**Band gap and lattice parameter a across crystals of space group P-4m2 that contain selenium**

We ran PBE calculations in GPAW on 13 crystals of space group P-4m2 that contain selenium, and the table shows the resulting band gap and lattice parameter a.

```
crystal   band gap (eV)  a (Å)
Be2SeS            2.530   3.56
Zn2SeS            1.500   3.95
MgMnSe2           2.031   4.17
Li2VSe2           0.000   4.23
Cd2SeS            0.712   4.28
Zn4Te3Se          0.990   4.29
Hg2SeS            0.000   4.34
Cd4Te3Se          0.507   4.60
ZrSnSe4           0.000   4.63
HgPbSe2           0.178   4.63
Pb2SeS            0.480   4.78
KNa3Se2           2.000   5.02
K3NaSe2           1.987   5.33
```

No clear trend links the band gap to the lattice parameter a in the data shown here. Of all the crystals in the table, K3NaSe2 has the largest lattice parameter a at 5.33 Å, while Be2SeS has the smallest at 3.56 Å.

The series Zn2SeS 3.95 Å, Cd2SeS 4.28 Å, Hg2SeS 4.34 Å replaces one element by the next heavier one in its group, and the lattice parameter a increases each time. Averaged over the 5 crystals that contain sulfur, the lattice parameter a is 4.18 Å, compared with 4.61 Å for the rest.